### Crystals that contain tantalum: volume per atom and bulk modulus

Using SevenNet 0.13.0 with SevenNet-0, the volume per atom and bulk modulus were calculated for 7 crystals that contain tantalum. The table shows the results.

```
crystal	structure	volume per atom (Å³)	bulk modulus (GPa)
Ba4TiTa2FeO12	I4/mmm	14.1	133.6
Hf2TaVO8	Cmm2	12.2	189.8
Ta2VCN2	P3m1	10.6	273.2
Sc2TaNbAgAu	Cm	19.6	110.8
Ta3WMo2	P4/mmm	17.0	238.6
HfTa2Si6	C222	15.1	157.2
HfTa5C6	C2/m	11.4	307.1
```

For the bulk modulus, the extremes are HfTa5C6 at 307.1 GPa and Sc2TaNbAgAu at 110.8 GPa. In most cases, a crystal with a higher bulk modulus has a smaller volume per atom. Ta3WMo2 goes against this tendency. Its bulk modulus is higher than that of Ba4TiTa2FeO12 (238.6 GPa against 133.6 GPa), yet its volume per atom, 17.0 Å³, is larger than the 14.1 Å³ of Ba4TiTa2FeO12.